The table below lists the formation energy and Debye temperature of 7 crystals of three elements, all calculated with PET-OMAD-S in UPET.

\begin{tabular}{lrr}
\hline
crystal & formation energy (eV/atom) & elastic Debye temperature (K) \\
\hline
Si3Ge5Pb2 (Imm2) & 0.16 & 254 \\
TiNbAl6 (Cmmm) & -0.41 & 613 \\
In2SbAs (P3m1) & -0.11 & 198 \\
In2TeS (R-3m) & -0.35 & 189 \\
ScAlN2 (P3m1) & -1.55 & 637 \\
Ti3InC (Pm-3m) & -0.63 & 487 \\
Ca2GaGe (Amm2) & -0.63 & 328 \\
\hline
\end{tabular}

The formation energy and the Debye temperature tend to move in opposite directions: most crystals with a higher formation energy have a lower Debye temperature. The comparison of Si3Ge5Pb2 with In2TeS runs against this pattern. Although Si3Ge5Pb2 has a higher formation energy (0.16 eV/atom versus -0.35 eV/atom), its Debye temperature of 254 K is higher than that of In2TeS (189 K). Of all the entries, ScAlN2 shows the lowest formation energy and Si3Ge5Pb2 the highest, with values of -1.55 eV/atom and 0.16 eV/atom respectively.